For 9 crystals of two elements we calculated the densities of states near the Fermi level with LDA, using GPAW. The results are collected in the table below. Structural relaxation was done separately, with PBEsol, ahead of the calculations reported here. Note for newcomers: the mean atomic mass column comes from the chemical formula, not from the calculations.

```
crystal    structure  mean atomic mass (u)  DOS within 0.2 eV of the Fermi level (states/eV per atom)
GeO2        fluorite                  34.9                                                      0.108
Al4Ni3          C2/m                  40.6                                                      0.487
CdN2          P6/mmm                  46.8                                                      0.265
NbN          WC type                  53.5                                                      0.126
YNi             Pnma                  73.8                                                      0.754
Cu2Au    cubic Laves                 108.0                                                      0.321
Mg2Au3         P-3m1                 127.9                                                      0.304
LaIr5         P6/mmm                 183.3                                                      1.297
PtIr4           I4/m                 192.8                                                      1.034
```

Sorting by density of states near the Fermi level and by mean atomic mass gives broadly similar orders, since crystals with a higher density of states near the Fermi level tend to have a higher mean atomic mass. Al4Ni3 and NbN go against this tendency. The density of states near the Fermi level of Al4Ni3 (0.487 states/eV per atom) is higher than that of NbN (0.126 states/eV per atom), yet its mean atomic mass (40.6 u) is lower than the mean atomic mass of NbN (53.5 u).

A second exception is YNi, which has a higher density of states near the Fermi level than Mg2Au3 (0.754 states/eV per atom against 0.304 states/eV per atom), yet its mean atomic mass is lower than that of Mg2Au3 (73.8 u against 127.9 u). The density of states near the Fermi level spans a range from 0.108 states/eV per atom for GeO2 up to 1.297 states/eV per atom for LaIr5.